This table covers 9 crystals of space group R-3m. For each, the band gap, effective electron mass, density and volume per atom were computed with WC. SIESTA was used.

| crystal | band gap (eV) | electron mass (mₑ) | density (g/cm³) | volume per atom (Å³) |
|---|---|---|---|---|
| K4CdP2 | 0.916 | 0.3 | 2.22 | 35.30 |
| K4LiF5 | 6.180 | 0.6 | 2.58 | 16.62 |
| Rb4LiF5 | 5.661 | 0.5 | 3.81 | 19.32 |
| NaCu3O2 | 1.199 | 2.4 | 4.78 | 14.23 |
| Zr3Si3N8 | 0.942 | 0.5 | 5.09 | 10.96 |
| Sc5In2N7 | 0.708 | 0.5 | 5.61 | 11.68 |
| MgSnN2 | 1.619 | 0.1 | 6.15 | 11.55 |
| ScInN2 | 1.839 | 0.7 | 6.50 | 12.00 |
| Zr3Hf3N8 | 0.598 | 0.2 | 8.25 | 13.25 |

- At the top of the range in density stands Zr3Hf3N8, with 8.25 g/cm³. At the bottom stands K4CdP2, with 2.22 g/cm³.
- A tendency is seen between density and volume per atom. Where the density is higher, the volume per atom is mostly smaller.
- Zr3Hf3N8 is an exception. Its density is higher than that of Zr3Si3N8 (8.25 g/cm³ against 5.09 g/cm³). Yet its volume per atom, 13.25 Å³, is larger than that of Zr3Si3N8, 10.96 Å³.
- For Zr3Hf3N8, more volume is taken up per atom than for Zr3Si3N8. Its atoms are heavier on average, with 66 u against 34 u. Because density is mean atomic mass divided by volume per atom, this higher mass makes Zr3Hf3N8 the denser of the two.
- A mean density of 6.32 g/cm³ is obtained for the 5 crystals that contain nitrogen. The remaining crystals give 3.35 g/cm³.